Calculated basal-plane lattice thermal conductivities at 300 K of crystals that contain cadmium

The following table contains calculated basal-plane lattice thermal conductivities at 300 K for 12 crystals that contain cadmium. The calculations used PBEsol as implemented in Quantum ESPRESSO 7.5. The mean atomic mass is not a result of the calculations. It follows from the chemical formula.

```
crystal     structure  basal-plane lattice thermal conductivity at 300 K (W/(m K))  mean atomic mass (u)
CdTe         wurtzite                                                            5                120.00
Cd2TeSe         P-4m2                                                            5                107.85
ZnCd2Te2Se      I-4m2                                                            6                104.06
BeCd2Te2Se      I-4m2                                                            7                 94.67
Cd2SeS          P-4m2                                                            9                 83.96
ZnCdSe2         P-4m2                                                            7                 83.93
MgCdSe2          R-3m                                                            2                 73.66
BeCdSe2         P-4m2                                                           11                 69.84
CdZnS2          P-4m2                                                           15                 60.48
MgCd2O3         P-3m1                                                            6                 49.52
CdAs2O6         P-31m                                                           12                 39.81
CdP2O6          P-31m                                                           21                 30.04
```

The basal-plane lattice thermal conductivity at 300 K ranges from 2 W/(m K) for MgCdSe2 to 21 W/(m K) for CdP2O6. The mean atomic mass tends to fall as the basal-plane lattice thermal conductivity at 300 K rises across the table. Contrary to this tendency, the mean atomic mass of ZnCd2Te2Se (104.06 u) is higher than that of MgCdSe2 (73.66 u), even though the basal-plane lattice thermal conductivity at 300 K of ZnCd2Te2Se (6 W/(m K)) is higher than that of MgCdSe2 (2 W/(m K)). The tendency is also not followed by Cd2SeS relative to MgCd2O3: with a higher basal-plane lattice thermal conductivity at 300 K (9 W/(m K) as opposed to 6 W/(m K)), Cd2SeS has a higher mean atomic mass (83.96 u as opposed to 49.52 u). The 3 crystals in the table that contain oxygen differ in mean basal-plane lattice thermal conductivity at 300 K from the others: 13 W/(m K) compared with 7 W/(m K).